### Crystals of space group P2/m that contain bromine: lattice parameter b, band gap, density and lattice parameter c

The table gives lattice parameter b, band gap, density and lattice parameter c of 12 crystals of space group P2/m that contain bromine. These are calculated values, obtained with PBEsol in VASP 6.6.1. Expect the PBEsol band gaps to be smaller than measured gaps, as is usual for this method.

```
crystal,b (Å),band gap (eV),density (g/cm³),c (Å)
CaBrCl,4.22,4.718,2.9,6.5823
MgCuHBr2,3.69,1.399,4.3,7.2632
LiMgHBr2,3.70,3.569,3.2,7.4276
NaMgHBr2,3.76,3.498,3.3,7.4439
SrCaBrN,3.79,1.919,4.2,7.4453
MgAgHBr2,3.81,2.204,4.8,7.4990
Sn2Pb2P2BrCl,4.16,0.000,6.4,7.6177
SnPbPBr,4.18,0.000,6.6,7.7066
AlSbP2Br2,3.88,0.000,4.4,7.7711
GaHgSe2Br,3.70,0.000,6.2,7.8022
BaSrBrN,3.99,1.101,5.0,7.9424
MnGaSe2Br,3.64,0.000,5.1,8.0025
```

- Grouped by whether they contain phosphorus: mean band gap is 0.000 eV for the 3 that do and 2.045 eV for those that do not.
- Sorting by density roughly reverses the order by band gap. A higher density mostly means a smaller band gap.
- An exception: MgAgHBr2 has a higher density than MgCuHBr2 (4.8 g/cm³, 4.3 g/cm³), but a larger band gap (2.204 eV, 1.399 eV).
- Compare also BaSrBrN with AlSbP2Br2. The density is higher for BaSrBrN (5.0 g/cm³) than for AlSbP2Br2 (4.4 g/cm³). The band gap does not follow. It is larger for BaSrBrN (1.101 eV) than for AlSbP2Br2 (0.000 eV).